### Results for point defects in crystals that contain calcium: distance to the site's neighbours and change in volume per atom

Calculations with PBE in Quantum ESPRESSO have given us the distance to the site's neighbours and change in volume per atom of 11 point defects in crystals that contain calcium, which are set out in the table below.

| crystal | crystal structure | defect | mean distance to neighbours (Å) | change in volume (%) |
|---|---|---|---|---|
| Ca2P | R-3m | 8.33% O, −1% biaxial strain in the (0001) plane | 2.56 | −1.9 |
| Na2CaOF2 | P4/mmm | Cd-doped, cell of 24 atoms | 2.38 | 1.3 |
| CaGaN | P4/nmm | Hf-doped, cell of 24 atoms | 2.25 | −3.3 |
| CaLi4CdGe2 | R-3m | In-doped, cell of 32 atoms | 3.02 | −1.5 |
| Ca3PbF8 | Cmmm | Cl-doped, cell of 24 atoms | 2.91 | 6.8 |
| CaTi2PbO6 | P4mm | In-doped, cell of 40 atoms | 2.61 | −0.1 |
| Ca4InBi | P4mm | Hf-doped, cell of 24 atoms | 3.69 | −3.9 |
| Sr5Ca3 | I4/mmm | Ba-doped, cell of 32 atoms | 4.22 | 1.3 |
| CaZn5 | P6/mmm | 10% Al | 2.63 | 1.0 |
| SrCaAl4Si4 | P2/m | 25% In | 2.67 | 3.9 |
| CaMgF4 | Cmmm | Ag-doped, cell of 24 atoms | 2.30 | 3.7 |

The change in volume per atom and the distance to the site's neighbours do not appear to be connected in any clear way for these crystals.